Mean nearest-neighbour distance, layer spacing and band gap of sheets that contain selenium

The following table contains mean nearest-neighbour distance, layer spacing and band gap for 10 sheets that contain selenium. The values were calculated with the unnamed code at the PBE+D3(BJ) level.

```
crystal                   form  mean nearest-neighbour distance (Å)  layer spacing (Å)  band gap (eV)
InBiSe3               3 layers                                 2.80             9.3378            0.6
NbWSe2S2              3 layers                                 2.46             6.0439            0.0
GeSn2Se6              2 layers                                 2.62             6.0027            0.4
ReMoSe4               2 layers                                 2.51             6.4072            0.0
PtSe2                 2 layers                                 2.52             4.9795            0.2
MoTeSe                5 layers                                 2.60             6.5433            0.0
NbWSeS3               2 layers                                 2.44             5.9987            0.0
Bi2TeSe2              3 layers                                 2.95             9.6751            0.6
In3TeSeS              3 layers                                 2.64             8.5219            0.7
ZnSnSe2   parallel, Se over Zn                                 2.56             7.8551            0.6
```

Where the layer spacing is larger, the mean nearest-neighbour distance is, as a rule, larger too. Against this trend, the mean nearest-neighbour distance of NbWSe2S2 (2.46 Å) is smaller than that of PtSe2 (2.52 Å), even though the layer spacing of NbWSe2S2 (6.0439 Å) is larger than that of PtSe2 (4.9795 Å). The largest layer spacing in the table is found for Bi2TeSe2 (9.6751 Å), the smallest for PtSe2 (4.9795 Å).